**Maximum atomic spin moments of crystals that contain iron: calculated values**

This table holds calculated maximum atomic spin moments for 15 crystals that contain iron. The calculations used PBE and were run in SIESTA. I took the structures from an earlier relaxation with PBEsol. The mean atomic mass is fixed by the formula of each crystal, so it is not an output of the calculations.

| crystal | structure | max. spin moment of an atom (μB) | mean atomic mass (u) |
|---|---|---|---|
| Cs2NaFeF6 | Fm-3m | 4.18 | 45.86 |
| MnFe2Ni9 | P4/mmm | 3.30 | 57.91 |
| Fe3CoNi4Pd4 | Pmm2 | 3.17 | 73.91 |
| Fe2Co3Pd3 | P4mm | 3.06 | 75.97 |
| Fe6CoPt5 | P4/mmm | 2.91 | 114.12 |
| BaLaFe2O6 | R32 | 2.87 | 48.39 |
| Fe3CoNi2 | P3m1 | 2.64 | 57.31 |
| MnFe5Ni6 | P4/mmm | 2.63 | 57.19 |
| Fe2CoNi | Pmm2 | 2.55 | 57.33 |
| MnFe2 | P-3m1 | 2.04 | 55.54 |
| FeNi2MoP2 | Amm2 | 1.97 | 55.19 |
| MnFeB2 | Pmc2_1 | 1.80 | 33.10 |
| Fe3N4 | Fd-3m | 1.56 | 31.94 |
| MnFe2Ni3B6 | Amm2 | 1.01 | 33.96 |
| FeCoB2 | Amm2 | 0.91 | 34.10 |

The maximum atomic spin moment is largest for Cs2NaFeF6 (4.18 μB) and smallest for FeCoB2 (0.91 μB). Crystals with a larger maximum atomic spin moment mostly have a higher mean atomic mass as well. Cs2NaFeF6 does not follow this: its maximum atomic spin moment is larger than that of Fe2CoNi (4.18 μB against 2.55 μB), yet its mean atomic mass is lower (45.86 u against 57.33 u). MnFe2Ni9 and Fe6CoPt5 likewise do not follow the tendency. With 3.30 μB against 2.91 μB, MnFe2Ni9 has the larger maximum atomic spin moment, while its mean atomic mass, 57.91 u, is lower than the 114.12 u of Fe6CoPt5. Averaged over the 3 crystals that contain boron, the maximum atomic spin moment is 1.24 μB. For the rest it is 2.74 μB. A pair with almost equal maximum atomic spin moment is Fe6CoPt5 and BaLaFe2O6, at 2.91 μB and 2.87 μB. Their mean atomic mass differs clearly, at 114.12 u and 48.39 u.